Below are the transverse speed of sound and minimum direct gap of 10 crystals that contain indium. They were calculated with GPAW, using PBEsol. The column for mean atomic mass was derived from the chemical formula, not calculated.

| crystal | structure | transverse speed of sound (km/s) | mean atomic mass (u) | minimum direct gap (eV) |
|---|---|---|---|---|
| InTlI2 | P4/mmm | 1.2 | 143 | 1.23 |
| AlInSbP | R3m | 2.6 | 74 | 0.16 |
| AlIn2As3 | I-4m2 | 2.5 | 80 | 0.29 |
| GaInSeS | Pmn2_1 | 2.1 | 74 | 1.28 |
| InPO4 | I4_1/amd | 3.4 | 35 | 3.12 |
| Al3InAs4 | P-43m | 2.9 | 62 | 1.30 |
| In4SeC2S | I-4 | 2.5 | 74 | 0.49 |
| YInN2 | R-3m | 3.5 | 58 | 1.98 |
| InBr | CsCl type | 1.3 | 97 | 0.59 |
| Al2InAs2P | I-4m2 | 3.0 | 58 | 1.18 |

Of all entries, the transverse speed of sound of YInN2 was highest (3.5 km/s), and that of InTlI2 was lowest (1.2 km/s). Crystals with a higher transverse speed of sound mostly had a lower mean atomic mass. AlIn2As3 and GaInSeS did not follow this tendency. AlIn2As3 had the higher transverse speed of sound of the two (2.5 km/s against 2.1 km/s), but its mean atomic mass of 80 u was higher than the 74 u of GaInSeS. The mean transverse speed of sound was 3.0 km/s for the 3 crystals that contain phosphorus, and 2.3 km/s for the rest. It was not shown by calculations of this kind that all of these crystals can be made, and some exist only on paper.